Results for crystals of space group Immm: volume per atom, minimum direct gap and shear modulus

The table lists the volume per atom, minimum direct gap and shear modulus of 8 crystals of space group Immm. All values come from calculations with r2SCAN in the unnamed code.

```
crystal    volume per atom (Å³)  minimum direct gap (eV)  shear modulus (GPa)
Y2Se3                    29.402                     2.23                26.39
Lu2Se3                   27.341                     2.21                31.67
Sc2AlN3                  10.421                     2.05               163.12
Al2Se3                   21.353                     1.54                43.39
Hf2GeSnO8                11.636                     2.69               108.55
Li2PtO2                  10.442                     2.47                47.82
Ti2GeSnO8                10.562                     2.02               114.43
YSc4N5                   12.060                     0.89               154.58
```

At 163.12 GPa, the shear modulus of Sc2AlN3 is the highest in the table. The lowest shear modulus belongs to Y2Se3, with 26.39 GPa. As a rule, the shear modulus is lower where the volume per atom is larger, with some exceptions. One exception involves YSc4N5 and Li2PtO2. The volume per atom of YSc4N5 (12.060 Å³) exceeds that of Li2PtO2 (10.442 Å³), while its shear modulus (154.58 GPa) is higher than that of Li2PtO2 (47.82 GPa). A mean shear modulus of 33.82 GPa holds for the 3 crystals that contain selenium, against 117.70 GPa for the rest.